**Results for crystals of space group P-3m1 that contain silicon: band gap and volume per atom**

This table gives calculated values, not measured ones: the band gap and volume per atom of 10 crystals of space group P-3m1 that contain silicon, obtained with rev-vdW-DF2 in VASP.

| crystal | band gap (eV) | volume per atom (Å³) |
|---|---|---|
| GeSiC2 | 1.005 | 12.8 |
| Si3H | 0.866 | 18.1 |
| SiSnC2 | 0.694 | 13.7 |
| SiP | 0.196 | 20.5 |
| Co2PtSi6 | 0.000 | 13.8 |
| SiPbC2 | 0.000 | 14.5 |
| Co2NiSi6 | 0.000 | 12.8 |
| Co2RuSi6 | 0.000 | 13.5 |
| NbSiC2 | 0.000 | 11.8 |
| Co2PdSi6 | 0.000 | 13.8 |

SiP has the largest volume per atom in the table, at 20.5 Å³, and NbSiC2 the smallest, at 11.8 Å³. Sorting by volume per atom leaves the band gap without a recognizable pattern. A close match in volume per atom (13.7 Å³ for SiSnC2, 13.8 Å³ for Co2PdSi6) comes with a clear difference in band gap (0.694 eV for SiSnC2, 0.000 eV for Co2PdSi6).